**Volume per atom and maximum zone-centre phonon frequency without LO shift calculated for crystals with the cubic Laves structure**

Using Quantum ESPRESSO, we computed the volume per atom and maximum zone-centre phonon frequency without LO shift of 9 crystals with the cubic Laves structure at the PBEsol level. The results are listed in the table.

\begin{tabular}{lrr}
\hline
crystal & volume per atom (Å³) & max. phonon at Γ, no LO shift (cm⁻¹) \\
\hline
TaCo2 & 12.18 & 379 \\
Cu2Au & 13.14 & 355 \\
ZrZn2 & 15.99 & 279 \\
HfIr2 & 16.34 & 269 \\
ZrMo2 & 17.77 & 335 \\
ZrW2 & 18.12 & 269 \\
CaPd2 & 18.36 & 263 \\
LaPt2 & 19.34 & 209 \\
NaAu2 & 19.76 & 209 \\
\hline
\end{tabular}

With a volume per atom of 19.76 Å³, NaAu2 stands at the upper end of the range, while TaCo2, at 12.18 Å³, marks the lower end. A larger volume per atom is, for most of the crystals, accompanied by a lower maximum zone-centre phonon frequency without LO shift. This trend is not without exceptions. ZrMo2 has a larger volume per atom than ZrZn2 (17.77 Å³ against 15.99 Å³), yet its maximum zone-centre phonon frequency without LO shift is higher (335 cm⁻¹ against 279 cm⁻¹).